## Tabulated maximum atomic spin moment and maximum gap near the Fermi level of point defects in crystals that contain oxygen

Listed below are 13 point defects in crystals that contain oxygen together with their maximum atomic spin moment and maximum gap near the Fermi level, as calculated with mBJ using VASP 6.6.1. Structural relaxation preceded these calculations and was performed with PBE.

| crystal | crystal structure | defect | max. spin moment of an atom (μB) | max. gap near the Fermi level (eV) |
|---|---|---|---|---|
| Lu2TaNbO8 | P2 | Ta-on-Lu antisite (site 1 of 2), cell of 24 atoms | 0.807 | 3.444 |
| In2O3 | Ia-3 | In vacancy (site 2 of 2), cell of 39 atoms | 0.439 | 1.827 |
| ScAl3O6 | R3 | Zr-doped, cell of 40 atoms | 0.704 | 5.445 |
| ScPO4 | I-4 | Pb-doped, cell of 24 atoms | 0.180 | 4.076 |
| LiTaO3 | R-3 | Li interstitial, cell of 41 atoms | 0.300 | 4.794 |
| Zr3HfO8 | Amm2 | Nb-doped, cell of 24 atoms | 0.903 | 3.102 |
| Al3GaO6 | R3 | Hg-doped, cell of 40 atoms | 0.156 | 4.309 |
| SiO2 | P4_12_12 | 25% Sb | 0.272 | 2.833 |
| SnO2 | P4_2/mnm | F interstitial, cell of 25 atoms | 0.427 | 1.653 |
| LiSn2BiO6 | R3 | Zn-doped, cell of 40 atoms | 0.070 | 3.309 |
| LiO | P6_3/mmc | Li vacancy (site 2 of 2), cell of 31 atoms | 0.174 | 3.929 |
| Hf2SiGeO8 | I-4 | Ta-doped, cell of 24 atoms | 0.844 | 3.698 |
| Al2O3 | R-3c | Sn-doped, cell of 40 atoms | 0.414 | 4.230 |

The maximum gap near the Fermi level and the maximum atomic spin moment show no clear relation in this table. Among these crystals, Nb-doped Zr3HfO8 has the largest maximum atomic spin moment, at 0.903 μB, and Zn-doped LiSn2BiO6 the smallest, at 0.070 μB. The 3 crystals that contain lithium have a mean maximum atomic spin moment of 0.181 μB, while the others average 0.515 μB.